The refractive index at 193 nm, extinction coefficient at 589 nm, onset of strong absorption and refractive index at 589 nm in this table came from r2SCAN (shifted to the G0W0@HSE06 gap) calculations run in VASP 6.6.1, one for each of the 6 crystals of three elements.

| crystal | refractive index at 193 nm | extinction coefficient at 589 nm | onset of absorption above 10 per μm (eV) | refractive index at 589 nm |
|---|---|---|---|---|
| PbTiO3 (P4mm) | 3.057 | 0.00 | 4.9 | 2.381 |
| CaAg2S2 (P-3m1) | 2.630 | 0.03 | 3.6 | 2.679 |
| YAlO3 (cubic perovskite) | 2.382 | 0.00 | 7.0 | 1.940 |
| InAgSe2 (I-42d) | 2.268 | 0.37 | 2.3 | 2.867 |
| LaSeO (Cmce) | 2.234 | 0.00 | 3.5 | 2.536 |
| Pb3Te2Se (I4/mmm) | 1.174 | 2.58 | 1.6 | 6.622 |

The 3 crystals that contain oxygen had a mean extinction coefficient at 589 nm of 0.00, compared with 0.99 for the others. There was a rough trend: a higher refractive index at 589 nm tended to come with a higher extinction coefficient at 589 nm.